### Point defects in crystals that contain lead: distance to the site's neighbours and substitution energy

The distance to the site's neighbours and substitution energy listed here for 9 point defects in crystals that contain lead are calculated values (PET-MAD-S 1.6, UPET).

| crystal | crystal structure | defect | mean distance to neighbours (Å) | substitution energy (eV) |
|---|---|---|---|---|
| SiGe2Pb | R3m | Bi-doped, cell of 28 atoms | 2.73 | 0.2 |
| PbSe | rock salt | P-doped, cell of 32 atoms | 2.95 | 1.5 |
| Nb6SnPb | Pm-3 | Zn-doped, cell of 32 atoms | 2.90 | 0.9 |
| Pb2SeS | Pmmn | N-doped, cell of 32 atoms | 2.84 | 3.1 |
| GePbO4 | Cmmm | Sb-doped, cell of 24 atoms | 2.01 | -2.2 |
| PbSnS2 | P4/mmm | Ga-doped, cell of 32 atoms | 2.90 | 0.9 |
| Ge7Pb | Pmm2 | Sb-doped, cell of 32 atoms | 2.77 | 0.3 |
| CaMo2PbO8 | I-4 | Ta-doped, cell of 24 atoms | 1.87 | -0.9 |
| CdPbS2 | R-3m | Sb-doped, cell of 28 atoms | 2.88 | 1.3 |

Sorting by substitution energy roughly sorts by distance to the site's neighbours as well, with larger distances to the site's neighbours mostly among crystals of higher substitution energy. The tendency fails for N-doped Pb2SeS compared with Zn-doped Nb6SnPb. Its substitution energy is higher (3.1 eV against 0.9 eV), but its distance to the site's neighbours is smaller (2.84 Å against 2.90 Å). The 3 crystals that contain sulfur have a mean substitution energy of 1.8 eV, the others one of 0.0 eV. The highest substitution energy belongs to N-doped Pb2SeS, at 3.1 eV, and the lowest substitution energy to Sb-doped GePbO4, at -2.2 eV.

All defects are neutral. Defect energies refer to exchange of atoms with the pure elements.